# Electron affinity, band gap and ionisation energy of films that contain fluorine

The table lists the electron affinity, band gap and ionisation energy of 16 films that contain fluorine, calculated with HSE06@PBE in GPAW. The geometries used here come from a relaxation with LDA.

| crystal | crystal structure | film | electron affinity (eV) | band gap (eV) | ionisation energy (eV) |
|---|---|---|---|---|---|
| ZnHgF4(100) | – | 10 Å, F at the surface | 5.80 | 3.4 | 9.24 |
| Zn3Hg3Cl2F10(100) | – | 10 Å, Cl at the surface | 5.93 | 2.0 | 7.93 |
| Sr2CaF6(11-20) | P-3m1 | 7.9 Å | 0.78 | 7.6 | 8.39 |
| CaF2(311) | fluorite | 9.7 Å | 1.26 | 7.9 | 9.17 |
| RbGaClF3(100) | – | 7 Å, Cl at the surface | 2.39 | 6.8 | 9.22 |
| CdF2(110) | fluorite | 9.4 Å | 3.77 | 5.1 | 8.92 |
| MgZnF4(100) | Cmmm | 9.7 Å | 3.76 | 6.9 | 10.64 |
| RbGaHF3(100) | – | 7 Å, H at the surface | 0.81 | 7.7 | 8.51 |
| CaHfO2F2(11-20) | R3m | 5.5 Å | 2.09 | 6.1 | 8.22 |
| NaF(001) | rock salt | 11.3 Å | 0.81 | 7.9 | 8.66 |
| RbF(001) | rock salt | 8.2 Å | 0.65 | 6.8 | 7.45 |
| RbGaF4(100) | I-4m2 | 14.8 Å | 3.20 | 7.1 | 10.33 |
| PbClF(100) | P4/nmm | 4.0 Å | 2.79 | 4.8 | 7.63 |
| RbGaBrF3(100) | – | 7 Å, Br at the surface | 2.33 | 5.5 | 7.82 |
| SrF2(110) | fluorite | 10.0 Å | 0.74 | 7.5 | 8.22 |
| Cs2ZrF6(10-10) | P-3m1 | 21.4 Å | 0.54 | 8.5 | 9.05 |

Band gap: maximum 8.5 eV (Cs2ZrF6(10-10)), minimum 2.0 eV (Zn3Hg3Cl2F10(100)). The band gap tends to be smaller where the electron affinity is larger. CaF2(311) and RbF(001) go against this. CaF2(311) has the larger electron affinity (1.26 eV against 0.65 eV), yet its band gap is larger: 7.9 eV against 6.8 eV.